# Sheets that contain hydrogen: electron affinity, minimum direct gap and ionisation energy

This table covers 6 sheets that contain hydrogen. For each, it gives the electron affinity, minimum direct gap and ionisation energy, calculated with LDA in Quantum ESPRESSO. Structural relaxation was done separately, with r2SCAN+D3(BJ).

\begin{tabular}{lrrrr}
\hline
crystal & form & electron affinity (eV) & minimum direct gap (eV) & ionisation energy (eV) \\
\hline
LiHO & 5 layers & 1.2 & 3.9 & 5.128 \\
ScHO2 & 2 layers & 1.3 & 4.3 & 5.566 \\
AlHO2 & 2 layers & 1.4 & 4.5 & 5.886 \\
ZnCdH4O4 & single layer & 2.1 & 2.2 & 4.322 \\
CdH2O2 & 4 layers & 2.8 & 1.7 & 4.445 \\
SiH & 2 layers & 3.2 & 2.2 & 5.240 \\
\hline
\end{tabular}

The ionisation energy ranges from 4.322 eV for ZnCdH4O4 to 5.886 eV for AlHO2. Ionisation energy and minimum direct gap mostly rise together. A higher ionisation energy usually comes with a larger minimum direct gap. Compare CdH2O2 with ZnCdH4O4. The ionisation energy of CdH2O2 is higher, at 4.445 eV against 4.322 eV. But its minimum direct gap is smaller, at 1.7 eV against 2.2 eV.